# Crystals of space group Pnma: band gaps

Using GPAW with HSE06@PBE, the band gaps were calculated for 10 crystals of space group Pnma. The table shows the results. The crystal structures were relaxed beforehand with PBE, a different method from the one used for these values. One column is not a calculated result: the mean atomic mass, which is fixed by the formula.

| crystal | band gap (eV) | mean atomic mass (u) |
|---|---|---|
| SrSnS3 | 1.4 | 60.50 |
| AgSe | 1.0 | 93.42 |
| AgTe | 0.8 | 117.73 |
| Al2SiO5 | 6.8 | 20.26 |
| AgS | 1.7 | 69.97 |
| PbZrO3 | 3.8 | 69.28 |
| TaAsO5 | 4.9 | 47.98 |
| NaTaO3 | 4.4 | 50.39 |
| InBiO3 | 3.5 | 74.36 |
| PbCO3 | 4.9 | 53.44 |

- In most cases, a crystal with a higher mean atomic mass has a smaller band gap.
- InBiO3 goes against this tendency. Its mean atomic mass is higher than that of SrSnS3 (74.36 u against 60.50 u), yet its band gap, 3.5 eV, is larger than the 1.4 eV of SrSnS3.
- For AgS 1.7 eV, AgSe 1.0 eV, AgTe 0.8 eV, where a single element moves down its group, the band gap falls every time.